# Point defects in crystals that contain sulfur: outward shift of the neighbours and maximum shift of a host atom

Below you will find 11 point defects in crystals that contain sulfur, each with its outward shift of the neighbours and maximum shift of a host atom. These numbers were calculated, not measured: the method is PBE, and the program is GPAW.

| crystal | crystal structure | defect | mean outward shift of neighbours (Å) | max. shift of a host atom (Å) |
|---|---|---|---|---|
| CdS | wurtzite | S vacancy, cell of 35 atoms | -0.26 | 0.6 |
| Ge4SnTe4S | Cm | Te vacancy (site 1 of 4), cell of 29 atoms | -0.15 | 0.7 |
| GaInS2 | – | Ga-on-In antisite, sheet, cell of 36 atoms | -0.15 | 0.2 |
| Cd4Te2SeS | R3m | Se vacancy, cell of 31 atoms | -0.11 | 0.9 |
| Zn3CdSe2S2 | P3m1 | Zn vacancy (next to 4 Se), cell of 31 atoms | -0.09 | 0.2 |
| Hf3Te3Se2S | – | Se-on-Te antisite (site 3 of 3), sheet, cell of 27 atoms | -0.03 | 0.0 |
| OsS2 | Pa-3 | Os-on-S antisite, cell of 24 atoms | 0.03 | 0.1 |
| ZnAl2S4 | spinel | Zn vacancy, cell of 27 atoms | 0.03 | 0.0 |
| WS2 | – | W vacancy, sheet, cell of 35 atoms | 0.06 | 0.1 |
| Zn3Cd3TeS5 | P3m1 | S vacancy (site 1 of 5), cell of 35 atoms | 0.07 | 0.8 |
| Cd2HgSeS2 | P3m1 | Hg-on-Se antisite, +1.6% biaxial strain in the (0001) plane, cell of 24 atoms | 0.15 | 0.4 |

If you take only the 5 crystals that contain cadmium, their maximum shift of a host atom averages 0.6 Å, compared with 0.2 Å for the rest. For this set of crystals, there is no clear link between the maximum shift of a host atom and the outward shift of the neighbours.